Computed density of states near the Fermi level and maximum shift of a host atom of point defects in crystals that contain zirconium

Below are the density of states near the Fermi level and maximum shift of a host atom of 13 point defects in crystals that contain zirconium. All values were calculated with PBE using GPAW 26.7.0.

| crystal | crystal structure | defect | DOS within 0.4 eV of the Fermi level (states/eV per atom) | max. shift of a host atom (Å) |
|---|---|---|---|---|
| ZrTiSi4 | Amm2 | Zr-on-Ti antisite, cell of 30 atoms | 0.28 | 0.07 |
| ZrC | rock salt | C vacancy, cell of 31 atoms | 0.23 | 0.08 |
| ZrNb3C4 | R-3m | B interstitial, cell of 33 atoms | 0.32 | 0.46 |
| ZrCuSiAs | P4/nmm | As vacancy, cell of 31 atoms | 0.24 | 0.14 |
| Zr4ZnGeC2 | P-6m2 | C vacancy, cell of 31 atoms | 0.56 | 0.10 |
| ZrMo2 | cubic Laves | Mo vacancy, cell of 23 atoms | 0.87 | 0.11 |
| ZrHfMo4 | F-43m | Mo-on-Hf antisite, cell of 24 atoms | 0.69 | 0.02 |
| ZrOs | CsCl type | Os vacancy, cell of 31 atoms | 0.30 | 0.05 |
| ZrB2 | P6/mmm | B vacancy, cell of 23 atoms | 0.27 | 0.07 |
| Zr6CN3 | R3 | N vacancy (site 2 of 3), cell of 29 atoms | 0.61 | 0.08 |
| ZrHfGe2S2 | P4mm | S-on-Ge antisite, cell of 24 atoms | 0.27 | 0.04 |
| ZrVSi | P4/nmm | V vacancy, cell of 23 atoms | 0.69 | 0.03 |
| Zr2Al3In3 | P-4m2 | In-on-Al antisite (next to 4 Al, 4 In and 4 Zr), cell of 32 atoms | 0.48 | 0.07 |

Across the table, knowing the maximum shift of a host atom of a crystal says little about its density of states near the Fermi level. The largest maximum shift of a host atom in the table belongs to the B interstitial in ZrNb3C4 (0.46 Å), the smallest to the Mo-on-Hf antisite in ZrHfMo4 (0.02 Å).